Each of the 18 point defects in crystals that contain nitrogen in the table was calculated with PBE in Quantum ESPRESSO 7.5, and the columns give the defect formation energy and maximum gap near the Fermi level that came out.

```
crystal,crystal structure,defect,defect formation energy (eV),max. gap near the Fermi level (eV)
AlGa2N3,P6_3mc,"F interstitial, cell of 37 atoms",0.520,2.34
Al3Ga2In3N8,P3m1,"Al-on-In antisite (site 1 of 3), cell of 48 atoms",-3.508,0.51
Y2AlGa2InN6,P1,"N vacancy (site 4 of 6), cell of 35 atoms",2.784,1.54
Li2ZrN2,P-3m1,"N vacancy, cell of 44 atoms",3.797,0.87
Sc4AlN5,C2/m,"N vacancy (next to 2 Al and 4 Sc), cell of 29 atoms",3.070,0.54
GaIn5N6,P3m1,"N vacancy (site 5 of 6), cell of 35 atoms",1.543,0.22
Si3N4,I-43d,"Li interstitial, cell of 29 atoms",4.326,3.64
GaIn3N4,P-43m,"In interstitial, cell of 33 atoms",5.586,0.35
Y2Sc2InN5,C2/m,"N vacancy (next to 2 In, 1 Sc and 3 Y), cell of 29 atoms",2.228,0.38
Si3GeSn2N8,Pm,"Sn vacancy (site 2 of 2), cell of 27 atoms",7.197,0.72
YSc2InN4,I-4m2,"In vacancy, cell of 31 atoms",3.983,0.61
YSc3In2N6,Pmm2,"N interstitial, cell of 25 atoms",2.389,0.53
Sc2InN3,Immm,"Sc-on-In antisite, cell of 30 atoms",-4.662,1.07
Si3Ge3N8,R-3m,"Si-on-Ge antisite, cell of 28 atoms",-2.533,1.71
BN,I-4m2,"N vacancy, −2% biaxial strain in the (001) plane, cell of 31 atoms",7.176,2.78
Al5GaN6,R3,"Ga-on-Al antisite (site 3 of 3), cell of 48 atoms",1.933,3.52
ScGaN2,Cm,"H interstitial, +1% biaxial strain in the (11-20) plane, cell of 33 atoms",1.290,1.91
Ga3AlN4,P3m1,"N vacancy (site 4 of 4), cell of 31 atoms",3.619,1.69
```

Sorted from the largest maximum gap near the Fermi level to the smallest maximum gap near the Fermi level, the list starts with the Li interstitial in Si3N4 at 3.64 eV and ends with the N vacancy in GaIn5N6 at 0.22 eV. We looked for a trend between the defect formation energy and the maximum gap near the Fermi level here and found none worth stating.